This table collects the lattice parameter a, elastic constant C33, transverse speed of sound and Poisson's ratio of 9 crystals of space group I4mm that contain nitrogen. The values come from PET-MAD-S 1.6 calculations carried out in UPET 0.3.1.

| crystal | a (Å) | C33 (GPa) | transverse speed of sound (km/s) | Poisson's ratio |
|---|---|---|---|---|
| ZrHf2Nb2N5 | 3.17 | 472.66 | 3.2 | 0.3040 |
| HfNbVN3 | 3.08 | 434.62 | 3.5 | 0.2974 |
| HfTaNbN3 | 3.13 | 426.27 | 3.2 | 0.2877 |
| ZrHfNbN3 | 3.18 | 439.13 | 3.5 | 0.2810 |
| HfTiNbN3 | 3.11 | 424.36 | 3.7 | 0.2696 |
| Zr2Nb3C2N3 | 3.20 | 491.39 | 4.2 | 0.2622 |
| YScInN3 | 3.33 | 272.20 | 4.2 | 0.2383 |
| LuScInN3 | 3.27 | 322.02 | 3.9 | 0.2069 |
| ZrHf2C2N | 3.28 | 498.41 | 3.9 | 0.1920 |

Crystals with a higher Poisson's ratio tend to have a smaller lattice parameter a. The trend does not hold for ZrHf2Nb2N5 against HfTiNbN3. Although ZrHf2Nb2N5 has a higher Poisson's ratio, 0.3040 compared with 0.2696, its lattice parameter a of 3.17 Å is larger than the 3.11 Å of HfTiNbN3.